Densities of states near the Fermi level of crystals of space group R-3m, calculated values

The following table gives the densities of states near the Fermi level for 10 crystals of space group R-3m. These values come from rSCAN calculations carried out in GPAW 26.7.0. The crystal structures had been relaxed with PBEsol before these calculations. The mean atomic mass follows from the formula alone and does not depend on the calculations.

| crystal | DOS within 0.2 eV of the Fermi level (states/eV per atom) | mean atomic mass (u) |
|---|---|---|
| W4Mo | 0.41 | 166 |
| WMo3 | 0.53 | 118 |
| InCuTe2 | 0.59 | 108 |
| CdSnAs2 | 0.52 | 95 |
| NaSn2As2 | 0.29 | 82 |
| FeNiAs4 | 0.52 | 69 |
| TiTaC2 | 0.28 | 63 |
| AlGa | 0.38 | 48 |
| AlCo | 0.78 | 43 |
| ZrTiN2 | 0.38 | 42 |

AlCo has the highest density of states near the Fermi level in the table, and TiTaC2 has the lowest density of states near the Fermi level. Across these crystals, the mean atomic mass does not follow the density of states near the Fermi level in any clear way.